### Poisson's ratio, mean nearest-neighbour distance, heat capacity at 300 K and elastic constant C33 computed for crystals of space group P-4m2 that contain arsenic

The following table reports the Poisson's ratio, mean nearest-neighbour distance, heat capacity at 300 K and elastic constant C33 of 11 crystals of space group P-4m2 that contain arsenic. All values were computed at the PET-OMAD-S level with UPET 0.3.1.

| crystal | Poisson's ratio | mean nearest-neighbour distance (Å) | isobaric heat capacity at 300 K (J/(K·mol of atoms)) | C33 (GPa) |
|---|---|---|---|---|
| In2AsP | 0.2938 | 2.58 | 23.29 | 83.21 |
| Al2SbAs | 0.2613 | 2.53 | 22.53 | 86.08 |
| In4AsP3 | 0.2936 | 2.56 | 22.98 | 86.81 |
| Ga3InAs4 | 0.2762 | 2.48 | 23.57 | 89.21 |
| Ga3AlAs4 | 0.2598 | 2.45 | 23.14 | 97.15 |
| Ga2AsP | 0.2597 | 2.39 | 22.73 | 106.44 |
| Al2AsP | 0.2834 | 2.40 | 21.51 | 108.23 |
| Ga4AsP3 | 0.2562 | 2.37 | 22.39 | 113.46 |
| Al4AsP3 | 0.2792 | 2.38 | 21.13 | 115.01 |
| InBAs2 | 0.3045 | 2.27 | 21.85 | 144.38 |
| B2AsN | 0.2327 | 1.78 | 15.39 | 342.26 |

The mean nearest-neighbour distance is largest for In2AsP (2.58 Å) and smallest for B2AsN (1.78 Å). The data indicate an inverse tendency: where the mean nearest-neighbour distance is larger, the elastic constant C33 is mostly lower.

Not all crystals follow this pattern. The mean nearest-neighbour distance is larger for In4AsP3 (2.56 Å) than for Al2SbAs (2.53 Å), whereas the elastic constant C33 of In4AsP3 (86.81 GPa) is higher than that of Al2SbAs (86.08 GPa). Down the group, the mean nearest-neighbour distance does not change monotonically: Al2AsP 2.40 Å, Ga2AsP 2.39 Å, In2AsP 2.58 Å.